I ran PET-MAD-S 1.6+D3(BJ) calculations in UPET 0.3.1 for 6 crystals of space group P-1, and the table gives the resulting density, mean nearest-neighbour distance and formation energy.

| crystal | density (g/cm³) | mean nearest-neighbour distance (Å) | formation energy (eV/atom) |
|---|---|---|---|
| YScN2 | 5.203 | 2.283 | -2.1227 |
| ZrHf3Se8 | 6.917 | 2.664 | -1.5554 |
| RuP3 | 5.321 | 2.218 | -0.6314 |
| Bi6Te3Se4S2 | 7.415 | 2.869 | -0.3664 |
| SnH22C16Br6N2F2 | 2.406 | 1.327 | -0.3544 |
| Hg4Se3S | 8.332 | 2.449 | -0.2472 |

There was a general tendency for a larger mean nearest-neighbour distance to go with a higher density. YScN2 and RuP3 did not fit this. The mean nearest-neighbour distance of YScN2 was larger (2.283 Å against 2.218 Å), but its density was lower, 5.203 g/cm³ against 5.321 g/cm³.

The 3 crystals that contain selenium had a mean density of 7.555 g/cm³, against 4.310 g/cm³ for the rest. Of all the crystals in the table, Hg4Se3S came out with the highest density, 8.332 g/cm³, while SnH22C16Br6N2F2 came out with the lowest density, 2.406 g/cm³.